# Calculated Fermi velocity and maximum atomic spin moment of crystals that contain iron

For 16 crystals that contain iron, this entry gives Fermi velocity and maximum atomic spin moment as obtained from LDA calculations in FLEUR. Structural relaxation preceded these calculations and was done with PBEsol.

| crystal | mean Fermi velocity (×10⁵ m/s) | max. spin moment of an atom (μB) |
|---|---|---|
| FeO (rock salt) | 2.82 | 3.52 |
| FeRu2Pb (Heusler) | 2.95 | 3.02 |
| FePt (CsCl type) | 2.92 | 2.85 |
| InFeCo2 (Heusler) | 4.81 | 2.74 |
| Fe2Ni (antifluorite) | 2.15 | 2.62 |
| FeNi3 (Pmmm) | 2.59 | 2.54 |
| Fe3Pd (Cu3Au type) | 2.67 | 2.48 |
| FeCo3 (Pmmm) | 2.48 | 2.31 |
| AlFe3 (Fm-3m) | 1.82 | 2.21 |
| Fe2CoNi (Pmmm) | 2.16 | 2.12 |
| GaFe2Ru (Heusler) | 1.97 | 1.92 |
| Fe3Ni (Cu3Au type) | 2.23 | 1.65 |
| Fe2TeSe (P-6m2) | 2.81 | 1.41 |
| Ti2MnFe (P4/mmm) | 3.56 | 0.42 |
| TiVFe2 (P4/mmm) | 2.17 | 0.36 |
| MnFeCo (P3m1) | 2.85 | 0.00 |

Sorting the table by Fermi velocity does not bring the maximum atomic spin moments into any clear order. In this set the Fermi velocity is highest for InFeCo2 (4.81 ×10⁵ m/s) and lowest for AlFe3 (1.82 ×10⁵ m/s). Close in Fermi velocity at 2.16 ×10⁵ m/s and 2.17 ×10⁵ m/s, Fe2CoNi and TiVFe2 stand well apart in maximum atomic spin moment, at 2.12 μB and 0.36 μB.